The table below lists the maximum shift of a host atom, outward shift of the neighbours and gap between filled and empty levels of 6 point defects in crystals that contain oxygen, all of which were calculated with PBE in the unnamed plane-wave code.

```
crystal	crystal structure	defect	max. shift of a host atom (Å)	mean outward shift of neighbours (Å)	gap between filled and empty levels (eV)
Al2O3	Pbcn	Al vacancy, cell of 39 atoms	0.229	0.17	0.029
LaHf2AgO6	Pmn2_1	Hf vacancy, cell of 39 atoms	1.084	0.15	0.337
LiTaO3	R3c	Li-on-Ta antisite, cell of 40 atoms	0.324	0.10	0.000
Cd2SnO4	Pbam	Sn-on-Cd antisite, cell of 28 atoms	0.060	0.03	0.034
WO3	P4/nmm	W vacancy, cell of 31 atoms	0.864	-0.13	0.000
SiO2	Pna2_1	O vacancy (site 1 of 2), cell of 23 atoms	0.679	-0.30	5.460
```

The values of maximum shift of a host atom give no useful indication of the gap between filled and empty levels within this set of crystals. At the upper end of the maximum shift of a host atom values stands the Hf vacancy in LaHf2AgO6 with 1.084 Å, and at the lower end stands the Sn-on-Cd antisite in Cd2SnO4 with 0.060 Å.